**Computed density, volume per atom, shear modulus and Poisson's ratio for a set of crystals that contain aluminium**

The table lists the density, volume per atom, shear modulus and Poisson's ratio of 9 crystals that contain aluminium, which I calculated with SevenNet-l3i5 in SevenNet.

```
crystal              density (g/cm³)  volume per atom (Å³)  shear modulus (GPa)  Poisson's ratio
Ta3AlC (Pm-3m)                  12.5                 15.48                 73.9           0.3638
Al3SbAs2 (C222)                  3.7                 26.11                 26.4           0.3092
Y6ScAlN8 (C2/m)                  5.4                 13.69                 93.9           0.2581
Al2CdGeO6 (R3)                   5.6                 10.02                 87.8           0.2979
Al2CO (R3m)                      2.9                 11.75                 61.6           0.3177
AlBAs2 (R3m)                     4.1                 18.90                 33.1           0.3018
Gd2TiAlO6 (P4/mmm)               7.2                 11.18                 84.7           0.3127
Mn3AlNi4 (Im-3m)                 7.2                 12.25                 38.7           0.3891
Sr4Al3GaGe4 (P-6m2)              4.3                 25.73                 22.8           0.2727
```

Broadly, the shear modulus falls as the volume per atom rises across the table, though not in every case. One exception is Ta3AlC: its volume per atom is larger than that of Mn3AlNi4 (15.48 Å³ against 12.25 Å³), yet its shear modulus is higher (73.9 GPa against 38.7 GPa). At the top of the range in shear modulus is Y6ScAlN8 with 93.9 GPa, at the bottom Sr4Al3GaGe4 with 22.8 GPa.